**Band gaps across a set of crystals of space group P2_1/c**

We calculated the band gaps of 14 crystals of space group P2_1/c with PBE, running the calculations in GPAW 26.7.0. The table gathers the results. Before these calculations, the crystal structures had been relaxed with a different method, r2SCAN. The mean atomic mass was not calculated in the usual sense. You can get it from the formula alone.

| crystal | mean atomic mass (u) | band gap (eV) |
|---|---|---|
| AuTeI | 150 | 0.933 |
| TaNO | 70 | 1.866 |
| Ba2TaBiO6 | 76 | 0.000 |
| ZrSe2 | 83 | 0.304 |
| K2TiCl6 | 38 | 2.186 |
| Na3ScF6 | 23 | 7.190 |
| LaYAl2O6 | 38 | 3.400 |
| Ag2Te | 114 | 0.000 |
| CuP2 | 42 | 0.835 |
| Bi2O3 | 93 | 2.306 |
| ZrS2 | 52 | 0.660 |
| Na3LuF6 | 36 | 5.796 |
| K2SnCl6 | 46 | 2.911 |
| GeS2O6 | 26 | 3.171 |

There is a tendency here, though not a strict law. A larger band gap generally goes with a lower mean atomic mass. The trend breaks for AuTeI and Ba2TaBiO6: AuTeI has a larger band gap (0.933 eV, against 0.000 eV for Ba2TaBiO6), but the mean atomic mass of AuTeI is higher, at 150 u against 76 u.